## Calculated maximum gap near the Fermi level, change in volume per atom, substitution energy and distance to the site's neighbours of point defects in crystals that contain oxygen

The table lists the maximum gap near the Fermi level, change in volume per atom, substitution energy and distance to the site's neighbours of 8 point defects in crystals that contain oxygen, calculated with r2SCAN in the unnamed code.

```
crystal	crystal structure	defect	max. gap near the Fermi level (eV)	change in volume (%)	substitution energy (eV)	mean distance to neighbours (Å)
AlAgO2	P6_3/mmc	Tl-doped, cell of 32 atoms	1.5	5.7	8.49	2.162
ZnO	wurtzite	Se-doped, cell of 36 atoms	1.0	2.5	5.08	2.253
Sc2Ge2O7	C2/m	Si-doped, cell of 33 atoms	5.1	-1.5	-3.66	1.636
LiNbO3	R3c	Pd-doped, cell of 70 atoms	1.1	1.4	5.41	2.312
TiO2	I4/m	Nb-doped, cell of 36 atoms	2.1	1.0	1.21	1.900
NbAlO4	Pbcn	Sn-doped, cell of 48 atoms	3.0	2.3	5.69	2.037
NaMgBO3	C2/c	Li-doped, cell of 36 atoms	4.7	-0.9	0.06	2.403
Ba4Ta2O9	P6_3/m	Mo-doped, cell of 30 atoms	2.8	-0.7	3.98	1.866
```

Extremes of change in volume per atom: maximum 5.7 % (Tl-doped AlAgO2), minimum -1.5 % (Si-doped Sc2Ge2O7). The table shows a broad positive relation between change in volume per atom and substitution energy: a larger change in volume per atom usually accompanies a higher substitution energy. The trend does not hold for Se-doped ZnO relative to Pd-doped LiNbO3: change in volume per atom 2.5 % against 1.4 %, substitution energy 5.08 eV against 5.41 eV. The crystal with the larger change in volume per atom thus has the lower substitution energy. The defect energies given are for neutral defects, with atoms exchanged with the pure elements.